**Films with (110) faces: computed band gap and ionisation energy**

Listed are 12 films with (110) faces with their band gap and ionisation energy, all calculated with HSE06 as implemented in VASP. The geometries were relaxed with PBEsol prior to these calculations.

<table>
<tr><th>crystal</th><th>crystal structure</th><th>film</th><th>band gap (eV)</th><th>ionisation energy (eV)</th></tr>
<tr><td>YScN2(110)</td><td>P4/mmm</td><td>9.4 Å</td><td>1.1</td><td>3.7</td></tr>
<tr><td>PbSnS2(110)</td><td>P4/mmm</td><td>5.9 Å</td><td>2.0</td><td>4.6</td></tr>
<tr><td>CaTe(110)</td><td>rock salt</td><td>11.1 Å</td><td>2.1</td><td>4.6</td></tr>
<tr><td>Pb4Se3S(110)</td><td>P4/mmm</td><td>6.0 Å</td><td>1.9</td><td>4.7</td></tr>
<tr><td>InSb(110)</td><td>zinc blende</td><td>11.6 Å</td><td>1.2</td><td>4.9</td></tr>
<tr><td>YbH2(110)</td><td>Pnma</td><td>4.4 Å</td><td>3.8</td><td>5.1</td></tr>
<tr><td>InAs(110)</td><td>–</td><td>13 Å, As at the surface</td><td>1.2</td><td>5.2</td></tr>
<tr><td>ZnCdTe2(110)</td><td>I-42d</td><td>11.1 Å</td><td>2.4</td><td>5.7</td></tr>
<tr><td>ZrNF(110)</td><td>half-Heusler</td><td>3.6 Å</td><td>4.8</td><td>6.4</td></tr>
<tr><td>GaAgSe2(110)</td><td>I-42d</td><td>4.2 Å</td><td>3.2</td><td>6.6</td></tr>
<tr><td>AlAgS2(110)</td><td>I-42d</td><td>8.0 Å</td><td>3.2</td><td>6.8</td></tr>
<tr><td>NaLiCl2(110)</td><td>P4/mmm</td><td>13.4 Å</td><td>6.6</td><td>7.7</td></tr>
</table>

NaLiCl2(110) has the highest ionisation energy in the table (7.7 eV), and YScN2(110) has the lowest ionisation energy (3.7 eV). As a rule, though not strictly, band gaps and ionisation energies rise together in this table. Compare CaTe(110) with InAs(110): the band gap is 2.1 eV against 1.2 eV, while the ionisation energy is 4.6 eV against 5.2 eV, so the ionisation energy of CaTe(110) is lower despite its larger band gap. Another counterexample comes from PbSnS2(110), whose band gap (2.0 eV) is larger than that of InSb(110) (1.2 eV). Its ionisation energy, however, is lower, at 4.6 eV versus 4.9 eV for InSb(110).